**Maximum zone-centre phonon frequency without LO shift and lattice parameter a of crystals of space group P6_3mc**

Calculated maximum zone-centre phonon frequency without LO shift and lattice parameter a of 10 crystals of space group P6_3mc (r2SCAN, GPAW). Mean atomic masses follow from the formulas, not from the calculations.

| crystal | mean atomic mass (u) | max. phonon at Γ, no LO shift (cm⁻¹) | a (Å) |
|---|---|---|---|
| HgTe | 164.1 | 134.15 | 4.645 |
| Hg2SeS | 128.1 | 254.15 | 4.293 |
| ZnPbSe2 | 107.6 | 210.42 | 4.064 |
| ZnHgSe2 | 106.0 | 228.80 | 4.163 |
| ZnTe | 96.5 | 195.39 | 4.301 |
| SiSn3 | 96.1 | 333.05 | 4.433 |
| ZnCdSe2 | 83.9 | 233.02 | 4.147 |
| Zn2TeS | 72.6 | 328.68 | 4.060 |
| SiGe3 | 61.5 | 402.33 | 3.962 |
| Ge3C | 57.5 | 641.26 | 3.611 |

- On the whole, the maximum zone-centre phonon frequency without LO shift is lower where the mean atomic mass is higher.
- Hg2SeS is an exception: its mean atomic mass is higher than that of ZnTe (128.1 u against 96.5 u), yet its maximum zone-centre phonon frequency without LO shift is higher (254.15 cm⁻¹ against 195.39 cm⁻¹).
- The highest maximum zone-centre phonon frequency without LO shift belongs to Ge3C, at 641.26 cm⁻¹. The lowest maximum zone-centre phonon frequency without LO shift belongs to HgTe, at 134.15 cm⁻¹.
- Averaged over the 3 crystals that contain mercury, the maximum zone-centre phonon frequency without LO shift is 205.70 cm⁻¹. Over the others it is 334.88 cm⁻¹.